This table covers 11 crystals that contain niobium. Its columns give the density, volume per atom and formation energy. The numbers come from PET-MAD-S 1.6 calculations run in UPET. The average atomic mass is given for reference. It follows from the formula of each crystal.

| crystal | density (g/cm³) | volume per atom (Å³) | mean atomic mass (u) | formation energy (eV/atom) |
|---|---|---|---|---|
| NbVMoSi6 (P2) | 5.6 | 13.37 | 45 | −0.46 |
| Nb2CN (P3m1) | 6.4 | 13.70 | 53 | −0.53 |
| Ti2Nb2CN3 (Cmmm) | 6.7 | 10.40 | 42 | −1.42 |
| Nb6SiC2N3 (Amm2) | 7.4 | 12.11 | 54 | −0.72 |
| ZrNbGe2 (Immm) | 7.6 | 17.99 | 82 | −0.42 |
| TaNbGe2 (P-6m2) | 8.0 | 21.79 | 105 | 0.23 |
| Nb6AlSn (Pm-3) | 8.0 | 18.19 | 88 | −0.22 |
| TaNb6C7 (R-3m) | 8.6 | 11.33 | 59 | −0.70 |
| TaNbC2 (Fd-3m) | 11.0 | 11.22 | 74 | −0.72 |
| Ta2NbCN2 (Pm) | 11.7 | 11.72 | 82 | −0.99 |
| Ta3Nb2C5 (I4/mmm) | 11.7 | 11.18 | 79 | −0.72 |

Now compare the formation energy with the volume per atom. Crystals with a higher formation energy mostly have a larger volume per atom as well. This is a tendency, not a strict rule. Be careful with this trend. For TaNb6C7, the formation energy is −0.70 eV/atom and the volume per atom is 11.33 Å³. For Nb6SiC2N3, the formation energy is −0.72 eV/atom and the volume per atom is 12.11 Å³. Here the higher formation energy comes with a volume per atom that is smaller. Let us start with the volume per atom. TaNbGe2 has the largest volume per atom in the table, at 21.79 Å³. Ti2Nb2CN3 has the smallest, at 10.40 Å³. Let us compare averages. The 7 crystals that contain carbon have a mean volume per atom of 11.67 Å³. The rest have a mean volume per atom of 17.84 Å³.